I ran PBE calculations in SIESTA 5.4.2 for 10 crystals of the Cu3Au type, and the table collects their density and lattice parameter a. The mean atomic mass needs no calculation and follows directly from each formula.

```json
[
  {"crystal": "Pt3Sn", "mean atomic mass (u)": 176, "density (g/cm³)": 17.28, "a (Å)": 4.07},
  {"crystal": "Ir3Ru", "mean atomic mass (u)": 169, "density (g/cm³)": 19.66, "a (Å)": 3.85},
  {"crystal": "YPt3", "mean atomic mass (u)": 169, "density (g/cm³)": 15.94, "a (Å)": 4.13},
  {"crystal": "Ta3Sn", "mean atomic mass (u)": 165, "density (g/cm³)": 14.47, "a (Å)": 4.23},
  {"crystal": "NbW3", "mean atomic mass (u)": 161, "density (g/cm³)": 15.73, "a (Å)": 4.08},
  {"crystal": "Pd3Pt", "mean atomic mass (u)": 129, "density (g/cm³)": 14.03, "a (Å)": 3.93},
  {"crystal": "TiAg3", "mean atomic mass (u)": 93, "density (g/cm³)": 8.47, "a (Å)": 4.18},
  {"crystal": "NiMo3", "mean atomic mass (u)": 87, "density (g/cm³)": 9.91, "a (Å)": 3.87},
  {"crystal": "Ni3Pd", "mean atomic mass (u)": 71, "density (g/cm³)": 9.77, "a (Å)": 3.63},
  {"crystal": "Ti3Zn", "mean atomic mass (u)": 52, "density (g/cm³)": 5.36, "a (Å)": 4.02}
]
```

The highest density in the table belongs to Ir3Ru (19.66 g/cm³), the lowest to Ti3Zn (5.36 g/cm³). On the whole, mean atomic mass rises with density in this table, with some exceptions. One case against the trend: for Ir3Ru the density is 19.66 g/cm³ and the mean atomic mass is 169 u, for Pt3Sn the density is 17.28 g/cm³ and the mean atomic mass is 176 u. The higher density here comes with the lower mean atomic mass. Pt3Sn is less dense than Ir3Ru even though its atoms are heavier. The reason is that they take up more room, with a volume per atom of 16.91 Å³ against 14.31 Å³. Density is mean atomic mass over volume per atom, so the larger volume outweighs the extra mass. The 3 crystals that contain platinum have a mean density of 15.75 g/cm³. The others average 11.91 g/cm³. PBE tends to give slightly large volumes. The densities are therefore usually slightly too low.